Crystals that contain indium: band gaps

The band gaps listed here for 6 crystals that contain indium are calculated values (N12, VASP 6.6.1). The calculations use structures relaxed previously with r2SCAN. The mean atomic mass follows directly from each formula and is not an output of the calculations.

```
crystal    structure  band gap (eV)  mean atomic mass (u)
TaInO4          P2/c            3.7                 59.96
InCuSe2        P-4m2            0.0                 84.08
InPSe2S2          C2            1.9                 61.31
InCuSe2         Ima2            0.0                 84.08
NbInO4          P2/c            3.2                 45.29
TaNbIn2O8         P2            3.4                 52.62
```

On the whole, the band gap is smaller for crystals whose mean atomic mass is higher. Not every pair fits. Although the mean atomic mass of TaInO4 is higher than that of NbInO4 (59.96 u, 45.29 u), its band gap, 3.7 eV, is larger than the 3.2 eV of NbInO4. Averaged over the 3 crystals that contain selenium, the band gap is 0.6 eV, against 3.4 eV for the rest.